## Table of work function and density of states near the Fermi level for sheets that contain cobalt

The table below lists the work function and density of states near the Fermi level of 10 sheets that contain cobalt. All values were calculated with rev-vdW-DF2 in VASP.

| crystal | form | work function (eV) | DOS within 0.2 eV of the Fermi level (states/eV per atom) |
|---|---|---|---|
| CoH2O2 | 2 layers | 2.25 | 0.88 |
| CoSb2Te4 | 2 layers | 4.22 | 0.49 |
| CoI2 | parallel, I over a deeper I | 4.79 | 0.87 |
| CoBi2Se4 | 2 layers | 4.80 | 0.35 |
| CoPS3 | single layer | 4.93 | 0.35 |
| CoTe2 | turned 180°, Te over Te | 5.04 | 0.59 |
| CoMoSe2S2 | 2 layers | 5.05 | 0.75 |
| CoPI | 2 layers | 5.10 | 0.61 |
| CoSBr | 4 layers | 5.89 | 0.30 |
| CoO2 | parallel, O over Co | 7.94 | 0.82 |

The work function does not follow the density of states near the Fermi level in any evident way. Among these crystals, CoO2 reaches the largest work function. The crystal with the smallest work function is CoH2O2. With a density of states near the Fermi level of 0.88 states/eV per atom, CoH2O2 is close to CoI2 at 0.87 states/eV per atom. Its work function of 2.25 eV, however, lies well apart from the 4.79 eV of CoI2.